**Bulk modulus, Young's modulus and elastic constant C33 for crystals that contain carbon**

The table lists bulk modulus, Young's modulus and elastic constant C33 for 6 crystals that contain carbon, calculated with PET-OMat-S in UPET 0.3.1.

```
crystal	structure	bulk modulus (GPa)	Young's modulus (GPa)	C33 (GPa)
WMoC	I4_1md	267	396.2	376.37
Hf3VWC5	R3m	265	440.1	475.05
HfCr4C5	R-3m	230	325.5	356.72
Zr2BC	R-3m	181	249.9	269.57
Si3C	P-4m2	124	188.6	216.10
Tl4C3	R-3m	63	73.4	88.88
```

Bulk modulus ranges from 63 GPa for Tl4C3 to 267 GPa for WMoC. Where the bulk modulus is higher, the Young's modulus is usually higher too. Compare WMoC and Hf3VWC5: the bulk modulus is higher for WMoC (267 GPa, against 265 GPa), but the Young's modulus is lower (396.2 GPa, against 440.1 GPa).